Band gap and density of crystals with the cubic perovskite structure: calculated values

Below are calculated values of band gap and density for 18 crystals with the cubic perovskite structure. All calculations used r2SCAN in the unnamed plane-wave code.

| crystal | band gap (eV) | density (g/cm³) |
|---|---|---|
| KMgF3 | 8.25 | 3.17 |
| CsSrF3 | 7.17 | 4.26 |
| KSrCl3 | 5.19 | 2.16 |
| NaMgBr3 | 3.67 | 3.26 |
| NaSrI3 | 3.10 | 3.12 |
| NaCaI3 | 3.08 | 3.21 |
| NaCdCl3 | 2.60 | 2.91 |
| NaPbF3 | 2.35 | 4.40 |
| KZnCl3 | 2.27 | 2.98 |
| NaMgI3 | 1.82 | 3.67 |
| MnTlF3 | 1.77 | 6.90 |
| KVF3 | 1.60 | 3.47 |
| NaCdBr3 | 1.51 | 3.82 |
| CsGeBr3 | 0.71 | 4.34 |
| NaSnI3 | 0.42 | 3.64 |
| AgWCl3 | 0.00 | 6.03 |
| ScAgGe3 | 0.00 | 5.18 |
| RuSbS3 | 0.00 | 5.39 |

The extremes of density are 6.90 g/cm³ for MnTlF3 and 2.16 g/cm³ for KSrCl3. Most crystals with a larger band gap show a lower density. Compare CsSrF3 and KZnCl3. The band gap is 7.17 eV for CsSrF3 and 2.27 eV for KZnCl3, and the density is 4.26 g/cm³ for CsSrF3 and 2.98 g/cm³ for KZnCl3. The crystal with the larger band gap thus has the higher density, against the tendency. The density decreases steadily down the group in the series NaMgI3 3.67 g/cm³, NaCaI3 3.21 g/cm³, NaSrI3 3.12 g/cm³. For the 4 crystals that contain potassium, the mean density is 2.95 g/cm³, compared with 4.29 g/cm³ for the others.